The following values of volume per atom and density were calculated for 14 crystals of space group P-3m1 that contain selenium with PBE+D3(BJ), using GPAW.

| crystal | volume per atom (Å³) | density (g/cm³) |
|---|---|---|
| Sc2SeS2 | 27.0 | 2.87 |
| ZrVSe2S2 | 20.0 | 5.04 |
| ZrTi4Se10 | 21.1 | 5.62 |
| TiSnSe4 | 23.1 | 5.78 |
| ZrSn4Se10 | 25.2 | 5.94 |
| GeSn4Se10 | 24.8 | 5.97 |
| TiMoSe4 | 20.3 | 6.27 |
| Sn3Te2Se4 | 27.0 | 6.34 |
| HfSn3Se8 | 25.3 | 6.37 |
| Hf5Se4S6 | 22.6 | 6.86 |
| Hf2TaSe2S4 | 21.4 | 7.11 |
| PtSnSe4 | 22.5 | 7.76 |
| Hf3Te2Se4 | 25.6 | 7.97 |
| Re2Se3S | 18.2 | 9.73 |

No consistent relation between the density and the volume per atom is apparent here. Dividing the mean atomic mass by the volume per atom gives the density. In units of u and Å³, a factor of 1.6605 is needed to express it in g/cm³. TiMoSe4 and Sn3Te2Se4 have nearly the same density (6.27 g/cm³ and 6.34 g/cm³), but their volume per atom differs clearly: 20.3 Å³ against 27.0 Å³. For the 6 crystals that contain tin, the mean volume per atom is 24.6 Å³. For the remaining crystals it is 22.0 Å³.